**Table of calculated net spin moments per atom: crystals of space group P4/mmm**

This memo collects calculated net spin moments per atom for 7 crystals of space group P4/mmm. The calculations were run with OFR2 in VASP. No calculation was needed for the mean atomic mass, since it follows from the formula.

\begin{tabular}{lrr}
\hline
crystal & mean atomic mass (u) & net moment per atom (μB) \\
\hline
MnFe2Co & 56.4 & 1.9 \\
FePt3 & 160.3 & 0.0 \\
Fe2Ni2Pt5Si & 123.3 & 0.9 \\
FeNi & 57.3 & 1.6 \\
FePd3 & 93.8 & 0.0 \\
CoPt & 127.0 & 1.1 \\
Fe2Ni2Pd5Si & 78.9 & 0.9 \\
\hline
\end{tabular}

The mean atomic mass and the net spin moment per atom mostly move in opposite directions. A crystal with a higher mean atomic mass usually has a smaller net spin moment per atom. Compare CoPt and FePd3: the mean atomic mass is higher for CoPt (127.0 u as opposed to 93.8 u), yet the net spin moment per atom of CoPt is larger, at 1.1 μB against 0.0 μB.